**Table of minimum direct gaps for crystals of two elements**

This table covers 14 crystals of two elements. Their minimum direct gaps were calculated with PBE+SOC using GPAW. Structural relaxation preceded these calculations and was done with r2SCAN. Mean atomic masses in the table come directly from the formulas, not from the calculations.

```
crystal,mean atomic mass (u),minimum direct gap (eV)
CsAu (CsCl type),165,1.1
PtS (P4_2/mmc),114,0.3
CsI (CsCl type),130,3.5
SiGe (Pmma),50,0.5
Na3Sb (Fm-3m),48,0.3
Rb3Sb (Fm-3m),95,0.5
BaSe (rock salt),108,2.0
CsF (rock salt),76,5.7
K3Sb (Fm-3m),60,0.6
LiF (rock salt),13,9.4
BaTe (rock salt),132,1.7
KF (rock salt),29,6.2
BaS (rock salt),85,2.2
CsBr (CsCl type),106,4.2
```

Replacing one element by the next in its group gives no steady trend in minimum direct gap: Na3Sb 0.3 eV, K3Sb 0.6 eV, Rb3Sb 0.5 eV. Across these crystals, minimum direct gaps and mean atomic masses vary without evident connection. Split by whether they contain fluorine, the crystals give mean minimum direct gaps of 7.1 eV for the 3 that do and 1.5 eV for the others.